### Computed gap between filled and empty levels and maximum atomic spin moment in point defects in crystals that contain oxygen

The following table gives the gap between filled and empty levels and maximum atomic spin moment of 12 point defects in crystals that contain oxygen. Every value in it was calculated with PBEsol in the unnamed plane-wave code.

```json
[
  {"crystal": "MgGeO3", "crystal structure": "R-3", "defect": "P-doped, cell of 40 atoms", "gap between filled and empty levels (eV)": 0.763, "max. spin moment of an atom (μB)": 0.39},
  {"crystal": "MgMn4O6", "crystal structure": "P-1", "defect": "Cr-doped, cell of 33 atoms", "gap between filled and empty levels (eV)": 0.389, "max. spin moment of an atom (μB)": 3.60},
  {"crystal": "YTaO4", "crystal structure": "C2/c", "defect": "12.5% Mo", "gap between filled and empty levels (eV)": 0.378, "max. spin moment of an atom (μB)": 0.51},
  {"crystal": "MgSiO3", "crystal structure": "Cmcm", "defect": "25% Bi", "gap between filled and empty levels (eV)": 0.207, "max. spin moment of an atom (μB)": 0.37},
  {"crystal": "AuPO4", "crystal structure": "C2/c", "defect": "Ge-doped, cell of 36 atoms", "gap between filled and empty levels (eV)": 0.154, "max. spin moment of an atom (μB)": 0.48},
  {"crystal": "SrRuTeO6", "crystal structure": "P312", "defect": "Te interstitial, cell of 28 atoms", "gap between filled and empty levels (eV)": 0.000, "max. spin moment of an atom (μB)": 1.04},
  {"crystal": "LaSc2RuO6", "crystal structure": "R3", "defect": "12.5% Zr", "gap between filled and empty levels (eV)": 0.000, "max. spin moment of an atom (μB)": 0.49},
  {"crystal": "Ba2CoO4", "crystal structure": "Pnma", "defect": "Ba vacancy (9-fold site), cell of 27 atoms", "gap between filled and empty levels (eV)": 0.000, "max. spin moment of an atom (μB)": 2.68},
  {"crystal": "Li4Cd2SiGeO8", "crystal structure": "Pm", "defect": "Cd vacancy (site 1 of 2), cell of 31 atoms", "gap between filled and empty levels (eV)": 0.000, "max. spin moment of an atom (μB)": 0.30},
  {"crystal": "CaWO4", "crystal structure": "I4_1/a", "defect": "25% Bi", "gap between filled and empty levels (eV)": 0.000, "max. spin moment of an atom (μB)": 0.16},
  {"crystal": "AlIn2Cu3O6", "crystal structure": "C2/m", "defect": "In vacancy, cell of 35 atoms", "gap between filled and empty levels (eV)": 0.000, "max. spin moment of an atom (μB)": 0.22},
  {"crystal": "MgZn4Cd3O8", "crystal structure": "Cm", "defect": "25% Cu", "gap between filled and empty levels (eV)": 0.000, "max. spin moment of an atom (μB)": 0.55}
]
```

The maximum atomic spin moment ranges from 0.16 μB for CaWO4 with 25% Bi up to 3.60 μB for Cr-doped MgMn4O6. If there is a connection between maximum atomic spin moment and gap between filled and empty levels in these crystals, the table does not show it clearly.